# A comparison of band gaps across crystals of four elements

This table summarises the band gaps of 7 crystals of four elements. The values are not measured but were calculated with revPBE in GPAW 26.7.0. The structures used here are those obtained from a previous relaxation with PBEsol. It should be kept in mind that the mean atomic mass is determined by the formula, not by the calculations.

```
crystal      structure  band gap (eV)  mean atomic mass (u)
YAl2InO6           R32          2.434                  35.4
BaSrTiO4          I4mm          2.009                  48.1
Mg3Zn3TeSe5       P31m          1.862                  66.0
MgZn2HgS4         P3m1          1.219                  60.5
ScIn3Cu4O8        P2/m          0.717                  48.2
AlGaIn6N8         P3m1          0.410                  56.1
GeSnPbC           P3m1          0.000                 102.6
```

The band gap is largest for YAl2InO6, at 2.434 eV, and smallest for GeSnPbC, at 0.000 eV. Crystals with a larger band gap tend, on the whole, to have a lower mean atomic mass. Mg3Zn3TeSe5 departs from this tendency. Its band gap is larger than that of ScIn3Cu4O8 (1.862 eV against 0.717 eV), yet its mean atomic mass is higher (66.0 u against 48.2 u). Of the crystals in the table, 3 contain oxygen. Their mean band gap is 1.720 eV, while that of the remaining crystals is 0.873 eV. The band gaps reported here were obtained with revPBE, which usually gives values smaller than measured ones. These calculations leave open whether each crystal can be prepared. Some of the structures considered are known only on paper.